# Crystals that contain arsenic and their computed density of states near the Fermi level and Fermi velocity

The table below covers 9 crystals that contain arsenic. For each one it gives the density of states near the Fermi level and Fermi velocity as I computed them with MS2 in VASP. The structures were relaxed beforehand with PBEsol, not with the method used for these values.

```
crystal             DOS within 0.2 eV of the Fermi level (states/eV per atom)  mean Fermi velocity (×10⁵ m/s)
MnPd2As (Heusler)                                                       0.378                            5.90
Ge2SnAs (Pmm2)                                                          0.388                            9.66
Hg2AsI (R-3m)                                                           0.414                            6.20
GaInAsN (R3m)                                                           0.318                            4.31
MnAs (P6_3/mmc)                                                         0.617                            4.41
MnAs (NiAs type)                                                        0.548                            4.29
Zn2AsI (R-3m)                                                           0.227                            7.00
MnAs (zinc blende)                                                      0.600                            5.40
CuAsTe2 (P-4m2)                                                         0.294                            4.18
```

The density of states near the Fermi level tells you little about the Fermi velocity in this table. I don't see a consistent pattern. The density of states near the Fermi level ranges from 0.227 states/eV per atom for Zn2AsI up to 0.617 states/eV per atom for MnAs (P6_3/mmc).